Elastic constant C12, shear modulus, c-axis product of resistivity and mean free path and Debye temperature of crystals that contain molybdenum

The table below gives the elastic constant C12, shear modulus, c-axis product of resistivity and mean free path and Debye temperature for 8 crystals that contain molybdenum. All numbers come from PBEsol calculations run in the unnamed code.

| crystal | C12 (GPa) | shear modulus (GPa) | c-axis product of resistivity and mean free path (×10⁻¹⁶ Ω m²) | elastic Debye temperature (K) |
|---|---|---|---|---|
| Nb2MoCN2 (I4/mmm) | 312 | 153.71 | 7.927 | 645 |
| V3Mo2 (R-3m) | 176 | 76.08 | 7.985 | 423 |
| Ta2WMo3 (P4/mmm) | 165 | 114.54 | 8.195 | 373 |
| Al2Mo (P6/mmm) | 134 | 72.97 | 9.249 | 489 |
| TaMoCS (P3m1) | 151 | 169.92 | 12.354 | 568 |
| NbMo2CN2 (P3m1) | 185 | 215.59 | 16.816 | 755 |
| AlNiRuMo (P4mm) | 129 | 109.75 | 17.134 | 493 |
| CoNiCuMo (I-4m2) | 235 | 90.77 | 37.044 | 447 |

I could not find a clear trend between the elastic constant C12 and the c-axis product of resistivity and mean free path in this table. The table spans values of the c-axis product of resistivity and mean free path from 7.927 ×10⁻¹⁶ Ω m² to 37.044 ×10⁻¹⁶ Ω m². The top value is found for CoNiCuMo. The bottom value is found for Nb2MoCN2.